Computed density of states near the Fermi level, Fermi velocity and density for crystals of the Cu3Au type

The table below lists the density of states near the Fermi level, Fermi velocity and density of 8 crystals of the Cu3Au type, calculated with HSE06 in VASP 6.6.1.

| crystal | DOS within 0.2 eV of the Fermi level (states/eV per atom) | mean Fermi velocity (×10⁵ m/s) | density (g/cm³) |
|---|---|---|---|
| CdAg3 | 0.22 | 16.2 | 9.8 |
| Ag3Hg | 0.22 | 15.3 | 11.7 |
| ZnAg3 | 0.22 | 15.1 | 9.5 |
| InAg3 | 0.25 | 14.5 | 9.8 |
| TiAl3 | 0.46 | 6.4 | 3.5 |
| AlPd3 | 0.44 | 5.8 | 9.9 |
| AlPt3 | 0.51 | 5.3 | 17.4 |
| Ni3Sn | 0.36 | 3.5 | 9.8 |

Within this set, the density does not follow the density of states near the Fermi level in any recognizable way. At 17.4 g/cm³, AlPt3 has the highest density in the table, and TiAl3, at 3.5 g/cm³, has the lowest.